Crystals of space group P4mm that contain nitrogen: maximum zone-centre phonon frequency without LO shift, lattice parameter a and minimum optical phonon frequency

The table below lists the maximum zone-centre phonon frequency without LO shift, lattice parameter a and minimum optical phonon frequency of 19 crystals of space group P4mm that contain nitrogen, which we calculate with PET-OMat-S in UPET.

| crystal | max. phonon at Γ, no LO shift (cm⁻¹) | a (Å) | min. optical phonon at Γ (cm⁻¹) |
|---|---|---|---|
| ScAlInN3 | 746.32 | 3.1761 | -202.8 |
| ZrHf2MoN4 | 625.02 | 3.1949 | 48.4 |
| Sr2VGaN4 | 866.88 | 3.8529 | -217.6 |
| Hf2TaWN2 | 491.71 | 3.0646 | 69.0 |
| Sr2GaAsN4 | 766.77 | 3.8553 | 91.7 |
| Ti2TaWN2 | 543.95 | 3.0516 | 74.0 |
| HfNb5CN5 | 674.44 | 3.1555 | 27.8 |
| Zr2TaWN2 | 504.37 | 3.0495 | 64.6 |
| TaWMo2N2 | 591.05 | 3.0811 | 102.6 |
| Mn3Co3Ni2N2 | 668.61 | 3.7736 | 98.3 |
| YScAl2N4 | 791.46 | 3.2291 | -237.4 |
| YScIn2N4 | 594.10 | 3.3652 | 92.7 |
| AlGaInN3 | 732.54 | 2.9595 | 66.7 |
| Zr4Cr2C3N3 | 677.88 | 3.2224 | -185.8 |
| Nb3Ru3CN5 | 666.59 | 3.0869 | -206.9 |
| ScMoN3 | 904.14 | 3.7380 | -100.6 |
| MoBiN3 | 915.24 | 3.8846 | 42.8 |
| Nb2CrWN2 | 548.13 | 3.0872 | 118.6 |
| TiTaNb2N4 | 584.56 | 3.0702 | 80.8 |

Most crystals that have a larger lattice parameter a also show a higher maximum zone-centre phonon frequency without LO shift. Compare Nb2CrWN2 with AlGaInN3: Nb2CrWN2 has the larger lattice parameter a, 3.0872 Å against 2.9595 Å, while its maximum zone-centre phonon frequency without LO shift of 548.13 cm⁻¹ is lower than the 732.54 cm⁻¹ of AlGaInN3. Mn3Co3Ni2N2 and ScMoN3 have nearly the same lattice parameter a (3.7736 Å and 3.7380 Å), but clearly different maximum zone-centre phonon frequencies without LO shift (668.61 cm⁻¹ and 904.14 cm⁻¹).

The table reports imaginary phonon frequencies with a minus sign, so a negative entry tells us that this form of the structure is not stable.